Calculated lattice parameter c and minimum direct gap of crystals of space group I4/mcm

In the table that follows, 10 crystals of space group I4/mcm are listed together with their lattice parameter c and minimum direct gap, as calculated with WC in SIESTA 5.4.2. No calculation enters the mean atomic mass, which is fixed by the formula of each crystal.

| crystal | c (Å) | minimum direct gap (eV) | mean atomic mass (u) |
|---|---|---|---|
| LuScO3 | 8.03 | 0.77 | 53.6 |
| SrSe2 | 7.99 | 1.36 | 81.9 |
| RbInS2 | 6.79 | 2.13 | 66.1 |
| KInS2 | 6.71 | 2.16 | 54.5 |
| SrS2 | 7.66 | 1.88 | 50.6 |
| ScAlO3 | 7.19 | 2.70 | 24.0 |
| SrHfO3 | 8.27 | 4.10 | 62.8 |
| SrTiO3 | 7.81 | 1.85 | 36.7 |
| LaLuO3 | 8.42 | 2.26 | 72.4 |
| CsInS2 | 6.92 | 2.10 | 78.0 |

The minimum direct gap ranges from 0.77 eV for LuScO3 to 4.10 eV for SrHfO3. No clear relation between the mean atomic mass and the minimum direct gap can be discerned in this table.

In the series KInS2 2.16 eV, RbInS2 2.13 eV, CsInS2 2.10 eV, in which a single element is replaced by the next one down its group, the minimum direct gap falls at each step. The comparison of LuScO3 with KInS2 is instructive. With a mean atomic mass of 53.6 u and 54.5 u, respectively, the two are almost alike in this respect, but their minimum direct gaps of 0.77 eV and 2.16 eV are clearly distinct.